**On the density and lattice parameter a of crystals with the fcc structure**

Below are the density and lattice parameter a of 13 crystals with the fcc structure. All values were calculated with LAK in VASP.

```
crystal	density (g/cm³)	a (Å)
Mn	8.4	3.52
Ni	8.7	3.55
Co	8.5	3.59
Cu	8.7	3.65
Re	20.6	3.92
Zn	7.1	3.94
Al	2.8	3.98
Pt	20.2	4.00
Mo	9.6	4.05
W	18.2	4.07
Ga	6.3	4.20
Au	17.0	4.25
Sc	2.9	4.71
```

The values showed no evident connection between density and lattice parameter a. At the top of the range in density stood Re with 20.6 g/cm³, and at the bottom Al with 2.8 g/cm³.